Films that contain arsenic and their computed ionisation energy and mean nearest-neighbour distance

The values of ionisation energy and mean nearest-neighbour distance below were calculated, not measured. They cover 10 films that contain arsenic and were obtained with PBEsol in Quantum ESPRESSO.

<table>
<tr><th>crystal</th><th>crystal structure</th><th>film</th><th>ionisation energy (eV)</th><th>mean nearest-neighbour distance (Å)</th></tr>
<tr><td>AlAs(110)</td><td>–</td><td>8 Å, As at the surface</td><td>5.39</td><td>2.4371</td></tr>
<tr><td>Cd2As2O7(110)</td><td>C2/m</td><td>10.9 Å</td><td>7.27</td><td>1.8089</td></tr>
<tr><td>ScAsO4(110)</td><td>I4_1/amd</td><td>7.1 Å</td><td>7.82</td><td>1.7869</td></tr>
<tr><td>AlGa3As3P(010)</td><td>Cm</td><td>7.9 Å</td><td>5.16</td><td>2.3897</td></tr>
<tr><td>GaInSbAs(11-20)</td><td>R3m</td><td>6.5 Å</td><td>4.77</td><td>2.5413</td></tr>
<tr><td>CaAlAs(11-20)</td><td>P3m1</td><td>7.9 Å</td><td>3.32</td><td>2.6259</td></tr>
<tr><td>CdSiAs2(11-20)</td><td>R3m</td><td>4.1 Å</td><td>5.44</td><td>2.3646</td></tr>
<tr><td>GaInAsP(11-20)</td><td>P3m1</td><td>6.1 Å</td><td>5.31</td><td>2.4259</td></tr>
<tr><td>Ga2In2SbAs3(010)</td><td>Cm</td><td>8.4 Å</td><td>4.86</td><td>2.5265</td></tr>
<tr><td>InAs(110)</td><td>zinc blende</td><td>12.9 Å</td><td>4.85</td><td>2.6219</td></tr>
</table>

The mean nearest-neighbour distance and the ionisation energy tend to move in opposite directions. AlAs(110) and AlGa3As3P(010) go against the tendency. The mean nearest-neighbour distance is larger for AlAs(110), at 2.4371 Å against 2.3897 Å. Its ionisation energy is still higher, at 5.39 eV against 5.16 eV. The highest ionisation energy belongs to ScAsO4(110). The lowest belongs to CaAlAs(11-20). For the 3 crystals that contain aluminium, the mean ionisation energy is 4.62 eV. For the rest it is 5.76 eV.